# Table of electron affinity, mean nearest-neighbour distance, surface energy and minimum direct gap for films with (0001) faces

Values of electron affinity, mean nearest-neighbour distance, surface energy and minimum direct gap for 10 films with (0001) faces follow. They were calculated with PBE in VASP.

\begin{tabular}{lrrrrrr}
\hline
crystal & crystal structure & film & electron affinity (eV) & mean nearest-neighbour distance (Å) & surface energy (J/m²) & minimum direct gap (eV) \\
\hline
MgSnO3(0001) & R-3 & 9.5 Å & 3.224 & 2.0087 & 0.86 & 2.99 \\
Na3P(0001) & P6\_3/mmc & 13.2 Å & 2.191 & 2.8985 & 0.32 & 0.46 \\
Sn3N4(0001) & P6\_3/m & 6.9 Å & 5.547 & 2.0162 & 1.48 & 0.26 \\
Al2O3(0001) & R-3c & 6.6 Å & 1.976 & 1.7926 & 1.46 & 4.88 \\
LiTaO3(0001) & R-3 & 4.8 Å & 2.196 & 1.9518 & 0.20 & 4.40 \\
Rh2S3(0001) & R-3c & 7.9 Å & 4.902 & 2.2843 & 0.96 & 0.47 \\
TlMo3Te3(0001) & P6\_3/m & 9.2 Å & 4.272 & 2.7941 & 0.71 & 0.19 \\
AlN(0001) & P6\_3/mmc & 10.5 Å & 2.057 & 1.9133 & 0.78 & 3.48 \\
In2O3(0001) & R-3c & 4.9 Å & 4.484 & 2.0535 & 1.07 & 1.14 \\
La2O3(0001) & P-3m1 & 18.5 Å & 1.560 & 2.4389 & 0.63 & 4.00 \\
\hline
\end{tabular}

Na3P(0001) has the largest mean nearest-neighbour distance (2.8985 Å), Al2O3(0001) the smallest mean nearest-neighbour distance (1.7926 Å). Where the minimum direct gap is larger, the mean nearest-neighbour distance is mostly smaller. The trend does not hold for La2O3(0001) and Sn3N4(0001). La2O3(0001) has the larger minimum direct gap, 4.00 eV against 0.26 eV, but its mean nearest-neighbour distance is larger, 2.4389 Å against 2.0162 Å.